For 17 crystals of space group Pm, we calculated the density and volume per atom with PET-OMat-S, using UPET, and collect the results in the following table.

| crystal | density (g/cm³) | volume per atom (Å³) |
|---|---|---|
| AlGa2Sb3 | 4.9 | 30.093 |
| MgSnO2 | 4.2 | 17.147 |
| Ni2IrRuSi4 | 8.2 | 13.232 |
| HfTiV2O8 | 3.6 | 17.698 |
| Al2NiCu4Ag | 7.6 | 12.987 |
| CoNi3Pt4Si8 | 9.4 | 13.673 |
| Hf2TiSi4Ge | 7.3 | 16.883 |
| FeGe3Te2SeS | 5.2 | 25.381 |
| GeSnTe2 | 5.9 | 31.343 |
| AlGa2As2N | 4.9 | 18.743 |
| Ni2Cu3Ag | 9.3 | 12.395 |
| Ti2PdIrSi4 | 7.2 | 14.661 |
| MnFe4Ni3Pt2 | 11.2 | 12.577 |
| Sc3Al3In2N8 | 4.4 | 13.261 |
| AlAuIr3B7 | 11.3 | 10.695 |
| NiPd3Ir4Si5Ge3 | 10.4 | 15.017 |
| Al2In2As3P | 4.4 | 25.520 |

The largest volume per atom in the table belongs to GeSnTe2, with 31.343 Å³, and the smallest volume per atom to AlAuIr3B7, with 10.695 Å³. In most cases, a larger volume per atom goes together with a lower density. A comparison of GeSnTe2 with MgSnO2 runs against this tendency: GeSnTe2 has a larger volume per atom (31.343 Å³ against 17.147 Å³), and yet its density, 5.9 g/cm³, is higher than the 4.2 g/cm³ of MgSnO2. Why is GeSnTe2 denser than MgSnO2 when its volume per atom is larger? Its atoms are heavier on average (111.63 u against 43.75 u), and density is mean atomic mass over volume per atom. If the table is split into the 6 crystals that contain nickel and the others, the mean volume per atom is 13.313 Å³ for the first group and 20.130 Å³ for the second. MgSnO2 and Hf2TiSi4Ge have nearly the same volume per atom (17.147 Å³ and 16.883 Å³), but their density differs clearly: 4.2 g/cm³ for MgSnO2 and 7.3 g/cm³ for Hf2TiSi4Ge.